Listed: minimum direct gap, mean nearest-neighbour distance and electron affinity of 14 films with (001) faces. All values were calculated with PBEsol in GPAW.

| crystal | crystal structure | film | minimum direct gap (eV) | mean nearest-neighbour distance (Å) | electron affinity (eV) |
|---|---|---|---|---|---|
| KClO4(001) | Pnma | 10.9 Å | 5.7 | 1.6862 | 1.8 |
| KBrO4(001) | I4_1/a | 13.0 Å | 3.1 | 1.8470 | 4.5 |
| TiO2(001) | I4_1/amd | 12.0 Å | 1.8 | 1.9316 | 4.8 |
| HfO2(001) | – | 8 Å, Hf at the surface | 3.2 | 1.9993 | 2.1 |
| SiGe2Br(001) | – | 10 Å, H-capped, Br at the surface | 0.6 | 2.3382 | 4.7 |
| GaAs(001) | Pa-3 | 10.4 Å | 0.6 | 2.4213 | 4.2 |
| BiS2(001) | C2/m | 13.2 Å | 1.3 | 2.4263 | 3.9 |
| NaSi2(001) | P4_132 | 6.4 Å | 0.2 | 2.5515 | 4.0 |
| ZnBi(001) | Pbca | 4.1 Å | 0.9 | 2.5947 | 3.5 |
| Na2S(001) | Pnma | 4.2 Å | 1.7 | 2.6273 | 1.4 |
| Ba2BrCl3(001) | – | 9 Å, Br at the surface | 5.1 | 3.0448 | 1.8 |
| KCl(001) | rock salt | 18.7 Å | 5.1 | 3.1026 | 1.2 |
| RbBr(001) | rock salt | 13.6 Å | 4.3 | 3.4004 | 1.6 |
| Rb2KI3(001) | – | 10 Å, Rb at the surface | 4.0 | 3.4960 | 1.5 |

- Rb2KI3(001) has the largest mean nearest-neighbour distance (3.4960 Å) and KClO4(001) the smallest mean nearest-neighbour distance (1.6862 Å).
- Where the mean nearest-neighbour distance is larger, the electron affinity is mostly smaller.
- GaAs(001) and KClO4(001) run against this. GaAs(001) has the larger mean nearest-neighbour distance (2.4213 Å against 1.6862 Å), but its electron affinity, 4.2 eV, is larger than the 1.8 eV of KClO4(001).
- An exception is also observed between NaSi2(001) and HfO2(001). With mean nearest-neighbour distance values of 2.5515 Å and 1.9993 Å, the larger mean nearest-neighbour distance belongs to NaSi2(001). However, the electron affinity of NaSi2(001) (4.0 eV) is larger than that of HfO2(001) (2.1 eV).
- A clear difference in the electron affinity (3.5 eV against 1.4 eV) is found between ZnBi(001) and Na2S(001), despite almost equal mean nearest-neighbour distances (2.5947 Å against 2.6273 Å).